Films that contain tin: calculated work function and density of states near the Fermi level

I ran PBE calculations in CP2K for 12 films that contain tin, and the table below gives the work function and density of states near the Fermi level that came out of them. The crystal structures themselves had been relaxed beforehand with PBEsol.

| crystal | crystal structure | film | work function (eV) | DOS within 0.2 eV of the Fermi level (states/eV per atom) |
|---|---|---|---|---|
| InAgSn(010) | Amm2 | 5.2 Å | 4.061 | 0.50 |
| PtSn4(001) | Ccce | 6.4 Å | 4.195 | 0.49 |
| CoSn(10-10) | P6/mmm | 10.5 Å | 4.264 | 0.87 |
| InAuPdSn(11-20) | P3m1 | 8.4 Å | 4.347 | 0.51 |
| Ni3Sn4(001) | C2/m | 10.0 Å | 4.393 | 0.58 |
| NiAg2Sn(100) | P4/nmm | 6.2 Å | 4.452 | 0.52 |
| Nb2CoCuSn2(11-20) | P3m1 | 8.7 Å | 4.491 | 0.79 |
| RhSn(001) | P2_13 | 10.3 Å | 4.495 | 0.52 |
| InCu2Au2Sn(100) | I4mm | 6.0 Å | 4.598 | 0.44 |
| CdSnTe2(001) | – | 13 Å, Cd at the surface | 4.650 | 0.31 |
| CdSnSb2(11-20) | R3m | 6.9 Å | 4.737 | 0.55 |
| Ni2AuSn(001) | Cmcm | 8.6 Å | 4.802 | 0.70 |

The density of states near the Fermi level ranges from 0.31 states/eV per atom for CdSnTe2(001) up to 0.87 states/eV per atom for CoSn(10-10). Sorting the table by density of states near the Fermi level does not bring the work function into any recognisable order.